## Calculated band gaps of crystals of four elements

For 14 crystals of four elements, we calculated the band gaps with WC, using ABINIT. The results are collected in the table below. All structures used here were relaxed beforehand with PBEsol. Only the mean atomic mass is not a computed quantity here, as it is determined by the formula.

```
crystal      structure  band gap (eV)  mean atomic mass (u)
Sc2AlGaO6           Cm            3.8                  28.3
ZrSi2GeO8         Imm2            2.6                  29.0
HfSi2GeO8         Imm2            2.7                  36.3
ScGaCu2O4        P-3m1            1.0                  38.2
HfTiGe2O8         Immm            1.5                  41.6
Sr2TiPbO6       P4/mmm            1.2                  52.6
NaInW2O8            P2            3.0                  52.8
AlGa3As2P2          Pm            1.2                  56.0
TiAlBi2O6        Fm-3m            0.0                  58.9
ScTaGeO          P-6m2            0.0                  78.6
AlGa3Sb2As2         Pm            0.2                  78.7
HfPbSO2         P4/mmm            1.3                  89.9
In4SbAs2P           Cm            0.0                  95.2
CsGeI2Br            Cm            0.7                 107.8
```

A higher mean atomic mass is mostly accompanied by a smaller band gap in this set, though not in every case. Compared with ScGaCu2O4, NaInW2O8 has a higher mean atomic mass (52.8 u versus 38.2 u) but a band gap that is larger (3.0 eV versus 1.0 eV), contrary to the general tendency.

HfPbSO2 and TiAlBi2O6 also depart from the trend. Although HfPbSO2 has the higher mean atomic mass of the two, 89.9 u compared with 58.9 u, its band gap is larger, 1.3 eV against 0.0 eV. A similar mean atomic mass does not imply a similar band gap, as Sr2TiPbO6 and NaInW2O8 show: 52.6 u and 52.8 u in mean atomic mass, but 1.2 eV and 3.0 eV in band gap. Taking only the 10 crystals that contain oxygen, the mean band gap comes to 1.7 eV. Over all other entries it is 0.5 eV.